For 6 crystals of space group R3m, the effective hole mass and band gap listed in the table are results of calculations carried out with GPAW at the GLLB-SC level. All crystals were first relaxed at the r2SCAN+D3(BJ) level, and these structures were then used throughout. The column of mean atomic masses derives from the formulas and not from the calculations.

```
crystal         hole mass (mₑ)  band gap (eV)  mean atomic mass (u)
HgPbSe2                    1.1            1.1                141.43
CdPbTe2                    0.5            1.1                143.70
HgSnSe2                    0.4            0.7                119.31
GaSe                       0.3            1.7                 74.35
Sc4Sb3AsTe4Se8             0.3            1.0                 88.11
ScAsTeSe2                  0.2            0.5                 81.08
```

Taken together, the entries show the effective hole mass growing with the mean atomic mass in most cases, so that a higher mean atomic mass mostly goes with a larger effective hole mass. One pair that goes against it is CdPbTe2 and HgPbSe2. Although CdPbTe2 has the higher mean atomic mass, 143.70 u compared with 141.43 u, its effective hole mass of 0.5 mₑ is smaller than the 1.1 mₑ of HgPbSe2. The effective hole mass spans the range from 0.2 mₑ for ScAsTeSe2 to 1.1 mₑ for HgPbSe2.